**Band gap, maximum atomic spin moment and mean nearest-neighbour distance calculated for sheets that contain iodine**

The following table gives the band gap, maximum atomic spin moment and mean nearest-neighbour distance of 12 sheets that contain iodine, as calculated in VASP with rev-vdW-DF2.

| crystal | form | band gap (eV) | max. spin moment of an atom (μB) | mean nearest-neighbour distance (Å) |
|---|---|---|---|---|
| MnI2 | 2 layers | 0.882 | 4.340 | 2.8904 |
| Na2ReI6 | 2 layers | 0.669 | 2.299 | 2.8396 |
| NiPbI4 | single layer | 0.551 | 1.253 | 2.8629 |
| CoNiI4 | single layer | 0.000 | 1.145 | 2.6564 |
| NiI2 | 3 layers | 0.000 | 1.202 | 2.7210 |
| NiIBr | 2 layers | 0.000 | 1.263 | 2.6150 |
| CoI2 | 2 layers | 0.000 | 0.900 | 2.6494 |
| CrPI | parallel, P over Cr | 0.000 | 2.352 | 2.5021 |
| FeI2 | 2 layers | 0.000 | 3.361 | 2.8033 |
| MnNiI2Cl2 | 2 layers | 0.000 | 4.350 | 2.5609 |
| FeCuI4 | single layer | 0.000 | 3.410 | 2.7286 |
| Cr2SbIBr2 | single layer | 0.000 | 3.397 | 2.5920 |

The band gap and the mean nearest-neighbour distance mostly move in the same direction. A crystal with a larger band gap usually also has a larger mean nearest-neighbour distance. Comparing Na2ReI6 with NiPbI4 shows an exception. The band gap of Na2ReI6 is larger (0.669 eV against 0.551 eV), while its mean nearest-neighbour distance is smaller (2.8396 Å against 2.8629 Å). The largest mean nearest-neighbour distance in the table belongs to MnI2 (2.8904 Å), and the smallest belongs to CrPI (2.5021 Å).